For 6 crystals of space group P-3m1 that contain tin, the table gives the lattice parameter a and density. These are calculated values, obtained with PW91 in VASP. The mean atomic mass is not a result of the calculations. It follows directly from the formula of each crystal.

```
crystal     a (Å)  mean atomic mass (u)  density (g/cm³)
SnPb2Se3     4.35                128.34            7.303
Si2Sn        4.07                 58.29            3.888
CuAuSn2      4.31                124.48            9.576
SiSn5        4.59                103.61            5.077
Ba3ZrSn2O9   5.94                 58.98            6.611
Cu2AuSn3     4.28                113.37            9.035
```

We find no clear connection between the lattice parameter a and the mean atomic mass of these crystals. Of all the crystals in the table, Ba3ZrSn2O9 has the largest lattice parameter a, 5.94 Å, and Si2Sn the smallest, 4.07 Å. As a rule, PW91 gives volumes a little above the measured values, and densities correspondingly a little below them.